This table holds electron affinity, ionisation energy and band gap of 7 films with (010) faces that contain selenium, each computed with PW91 using GPAW. Geometries come from an earlier relaxation with PBE.

```
crystal              crystal structure                     film  electron affinity (eV)  ionisation energy (eV)  band gap (eV)
K6Au6Ge3Se8S4(010)                   –   10 Å, S at the surface                   3.577                    5.07           1.50
K2Au2GeSe4(010)                      –  10 Å, Se at the surface                   3.613                    5.04           1.43
GeSn2Te2Se(010)                 P2_1/m                    6.5 Å                   3.867                    4.58           0.71
ZnCd2SeS2(010)                    Imm2                    4.1 Å                   3.571                    5.60           2.03
K6Au6Ge3Te4Se8(010)                  –  10 Å, Te at the surface                   3.676                    4.98           1.30
Sc2GeTe2Se2(010)                  Imm2                    8.7 Å                   4.218                    4.90           0.68
ZnCd3Te2Se2(010)                    Cm                    4.4 Å                   3.391                    5.58           2.19
```

The ionisation energy ranges from 4.58 eV for GeSn2Te2Se(010) to 5.60 eV for ZnCd2SeS2(010). The ionisation energy and the band gap tend to rise together, with some exceptions. ZnCd2SeS2(010) and ZnCd3Te2Se2(010) run against this: ZnCd2SeS2(010) has the higher ionisation energy (5.60 eV against 5.58 eV), yet its band gap is smaller, 2.03 eV against 2.19 eV.